Point defects in crystals that contain iron: calculated distance to the site's neighbours, density of states near the Fermi level and maximum atomic spin moment

Below, 9 point defects in crystals that contain iron are listed together with their distance to the site's neighbours, density of states near the Fermi level and maximum atomic spin moment, which were obtained from rev-vdW-DF2 calculations in VASP.

```
crystal,crystal structure,defect,mean distance to neighbours (Å),DOS within 0.4 eV of the Fermi level (states/eV per atom),max. spin moment of an atom (μB)
Fe2AsCl,P4mm,25% S,2.224,0.63,2.209
NbFeSe4,P-6m2,"Ni-doped, cell of 24 atoms",2.423,0.70,1.571
VFeN2Cl2,P-6m2,12.5% S,2.433,0.32,3.391
FeCuSe2,P4/nmm,12.5% Co,2.483,0.88,1.480
Fe3Co,P4/mmm,25% Pd,2.538,0.78,2.621
FeTe,Cmme,"Ga-doped, −2.4% biaxial strain in the (001) plane, cell of 32 atoms",2.598,0.86,1.986
Fe2AsI,P4mm,12.5% Sn,2.635,0.70,2.304
FeBr2,CdI2 type,25% Ag,2.758,0.85,3.563
FeI2,CdI2 type,"Cr-doped, cell of 24 atoms",2.766,0.97,3.332
```

- For Cr-doped FeI2 a distance to the site's neighbours of 2.766 Å was obtained, the largest in the set, and for Fe2AsCl with 25% S one of 2.224 Å, the smallest.
- Where the density of states near the Fermi level is higher, the distance to the site's neighbours is mostly larger too.
- An exception is found in FeCuSe2 with 12.5% Co and Fe2AsI with 12.5% Sn: the density of states near the Fermi level of FeCuSe2 with 12.5% Co is higher (0.88 states/eV per atom against 0.70 states/eV per atom), yet its distance to the site's neighbours is smaller (2.483 Å against 2.635 Å).